Calculated band gaps of crystals of space group P4/nmm that contain lead

Listed below are the band gaps of 8 crystals of space group P4/nmm that contain lead, as calculated using PBEsol and the SIESTA code. Only the mean atomic mass is taken directly from the formula rather than from the calculations.

```
crystal     band gap (eV)  mean atomic mass (u)
BaTiSnPbO6           2.76                    61
PbClF                3.33                    87
MnAlPb               0.00                    96
PbBrF                2.48                   102
CaTi2Pb2             0.00                   110
PbIF                 1.61                   118
LaPbO                0.00                   121
KPbSb                0.00                   123
```

Crystals with a higher mean atomic mass tend to have a smaller band gap. One departure from the trend involves PbIF and MnAlPb: PbIF has the higher mean atomic mass of the two (118 u versus 96 u) but the larger band gap (1.61 eV versus 0.00 eV). With PBEsol, calculated band gaps are typically lower than their measured counterparts.